# Crystals of three elements and their formation energy and net spin moment per atom

The table below lists the formation energy and net spin moment per atom of 13 crystals of three elements. All values were calculated with PBE+U in VASP 6.6.1.

| crystal | structure | formation energy (eV/atom) | net moment per atom (μB) |
|---|---|---|---|
| VHgF5 | C2/c | −2.565 | 0.000 |
| NiSb2F12 | I-42d | −2.556 | 0.133 |
| V2HgO4 | I4_1/a | −1.983 | 0.571 |
| Fe2NiO4 | I4_1md | −1.528 | 0.000 |
| BaFe7O9 | Pmm2 | −1.468 | 0.228 |
| LiCo5O8 | Pmna | −1.408 | 0.000 |
| NiTeO3 | Pnma | −1.388 | 0.000 |
| La3Gd2Ir2 | C2/c | −0.544 | 2.192 |
| Gd3Au2Ir7 | R-3m | −0.535 | 1.741 |
| Eu4PdGe12 | I4/mmm | −0.341 | 0.000 |
| Gd2Tl3Au6 | R-3c | −0.290 | 1.328 |
| Gd6Al23B | I4/mmm | −0.250 | 0.000 |
| GdTi4Cu8 | I4/mmm | −0.058 | 0.000 |

- The formation energy ranges from −2.565 eV/atom for VHgF5 to −0.058 eV/atom for GdTi4Cu8.
- Knowing the formation energy of a crystal in this table says little about its net spin moment per atom.
- A mean formation energy of −0.335 eV/atom is found for the 5 crystals that contain gadolinium. The rest of the table gives a mean of −1.655 eV/atom.